Calculations with PBE in the unnamed plane-wave code were carried out for 21 crystals that contain selenium, and the resulting volume per atom and density are tabulated below. The mean atomic mass is not a result of the calculations but follows directly from the chemical formula. The volumes from PBE are, as a rule, slightly larger than the measured values, which makes the densities slightly too low.

```
crystal,structure,volume per atom (Å³),mean atomic mass (u),density (g/cm³)
SiSe3,Cu3Au type,20.06,66,5.484
Zn3SeS2,P6_3mc,21.27,57,4.414
Sn2Se,antifluorite,30.78,105,5.690
VTlSe3,cubic perovskite,24.01,98,6.808
SiSe3,P6/mmm,38.86,66,2.831
Zr2AlSe4,Pmm2,23.45,75,5.314
Ca2Se,F-43m,34.99,53,2.517
Pt2Se3,P-3m1,21.64,125,9.624
CdSe4,P2_1/c,29.91,86,4.755
ZnSe3,P6_3/mmc,26.20,76,4.790
Lu2Se3,P-3m1,30.14,117,6.467
Ti4Se,Pm-3m,20.10,54,4.468
SeS,zinc blende,27.88,56,3.307
CdTeSe3,R-3m,28.62,95,5.534
BeSe3,P-42_1m,25.93,61,3.937
ZnCd2Se3,P3m1,27.62,88,5.282
BeSe3,P4/nmm,28.66,61,3.562
GeSe3,Cu3Au type,20.99,77,6.122
MgCd2Se3,P6/mmm,22.45,81,5.993
Cd2Se5,I4/m,27.66,89,5.315
Zn3Se2S,P3m1,22.39,64,4.773
```

The density ranges from 2.517 g/cm³ for Ca2Se to 9.624 g/cm³ for Pt2Se3. Crystals with a higher density are generally found to have a higher mean atomic mass as well, although the trend is not followed in every case. The trend does not hold for SiSe3 (Cu3Au type) and CdSe4: although SiSe3 (Cu3Au type) has the higher density of the two (5.484 g/cm³ against 4.755 g/cm³), its mean atomic mass of 66 u is lower than the 86 u of CdSe4. It may be asked why CdSe4 is less dense than SiSe3 (Cu3Au type) despite its heavier atoms. The answer lies in the volume per atom, which is 29.91 Å³ for CdSe4 and 20.06 Å³ for SiSe3 (Cu3Au type). Density being mass per volume, the larger volume decides the comparison. A second departure from the trend is seen for Ti4Se and SiSe3 (P6/mmm). Here the higher density is held by Ti4Se, at 4.468 g/cm³ as opposed to 2.831 g/cm³, whereas its mean atomic mass of 54 u is lower than the value of 66 u calculated for SiSe3 (P6/mmm). The lower density of SiSe3 (P6/mmm) compared with Ti4Se is accounted for entirely by the room its atoms take up, with a volume per atom of 38.86 Å³ against 20.10 Å³. The heavier atoms of SiSe3 (P6/mmm) are outweighed by this difference in volume. The crystals SiSe3 (Cu3Au type) and CdTeSe3 have nearly the same density (5.484 g/cm³ and 5.534 g/cm³), yet their values of mean atomic mass differ clearly: 66 u against 95 u.